The minimum optical phonon frequency and maximum zone-centre phonon frequency without LO shift of 13 crystals that contain oxygen are given in the table. All of them were obtained from calculations with PET-OMAD-S in UPET 0.3.1.

| crystal | min. optical phonon at Γ (cm⁻¹) | max. phonon at Γ, no LO shift (cm⁻¹) |
|---|---|---|
| ReW2O9 (P-3m1) | 153.46 | 1003.0 |
| Rb2NbSbO6 (Fm-3m) | 139.33 | 775.1 |
| Li6ZnO4 (P4_2/nmc) | 133.37 | 683.5 |
| MoSiO5 (Amm2) | 123.02 | 862.7 |
| BaWO3 (cubic perovskite) | 119.15 | 574.3 |
| Li6WSiO8 (Pm) | 117.77 | 912.7 |
| TaGaO4 (I4_1/amd) | 113.30 | 919.2 |
| NaCNO (R3m) | 111.76 | 2236.5 |
| Na2TiMoO6 (R3) | 81.34 | 896.7 |
| NaIO4 (I4_1/a) | 78.24 | 790.5 |
| YCd4SbO4 (P4/mmm) | 45.09 | 454.3 |
| MoPbO3 (cubic perovskite) | 31.64 | 560.4 |
| WSnO5 (Pm) | -104.91 | 873.1 |

The maximum zone-centre phonon frequency without LO shift is highest for NaCNO (2236.5 cm⁻¹) and lowest for YCd4SbO4 (454.3 cm⁻¹). There is no clear pattern linking the maximum zone-centre phonon frequency without LO shift to the minimum optical phonon frequency in these data. Averaged over the 3 crystals that contain sodium, the maximum zone-centre phonon frequency without LO shift is 1307.9 cm⁻¹. For the remaining crystals the mean is 761.8 cm⁻¹. A similar maximum zone-centre phonon frequency without LO shift does not guarantee a similar minimum optical phonon frequency. MoSiO5 and WSnO5 sit at 862.7 cm⁻¹ and 873.1 cm⁻¹, yet their minimum optical phonon frequency values are 123.02 cm⁻¹ and -104.91 cm⁻¹. A negative number in the frequency column should be read as an imaginary frequency. Where one appears, the structure cannot be stable in this form.